## Table of bulk modulus and transverse speed of sound for crystals that contain lutetium

Using GPAW with PBEsol, we calculated the bulk modulus and transverse speed of sound of 11 crystals that contain lutetium. The table summarises these values.

| crystal | bulk modulus (GPa) | transverse speed of sound (km/s) |
|---|---|---|
| LuTlCu2 (Heusler) | 100.7 | 1.78 |
| CsLuF4 (R-3m) | 56.1 | 2.04 |
| Lu3YPt4Sb4 (P-43m) | 113.2 | 2.16 |
| RbLuF4 (R-3m) | 57.9 | 2.21 |
| Lu2Mg3Sc (P-3m1) | 49.0 | 2.23 |
| LaLuF6 (P2/m) | 76.5 | 2.45 |
| LaLuV2O8 (I-4m2) | 127.5 | 2.82 |
| Lu2VAsO8 (I-4m2) | 146.3 | 2.99 |
| LuTaO4 (Cmmm) | 195.7 | 3.09 |
| LuYP2O8 (I-4m2) | 152.3 | 3.55 |
| LuScP2O8 (I-4m2) | 160.2 | 3.85 |

- Crystals with a higher transverse speed of sound mostly have a higher bulk modulus as well, although this is a tendency rather than a strict rule.
- An exception appears with Lu2Mg3Sc and LuTlCu2. The bulk modulus of Lu2Mg3Sc is lower (49.0 GPa, against 100.7 GPa for LuTlCu2), even though Lu2Mg3Sc has the higher transverse speed of sound (2.23 km/s, against 1.78 km/s).
- We see the same kind of departure when comparing LaLuF6 with Lu3YPt4Sb4. Here LaLuF6 has the higher transverse speed of sound, 2.45 km/s as opposed to 2.16 km/s, and yet its bulk modulus (76.5 GPa) is lower than that of Lu3YPt4Sb4 (113.2 GPa).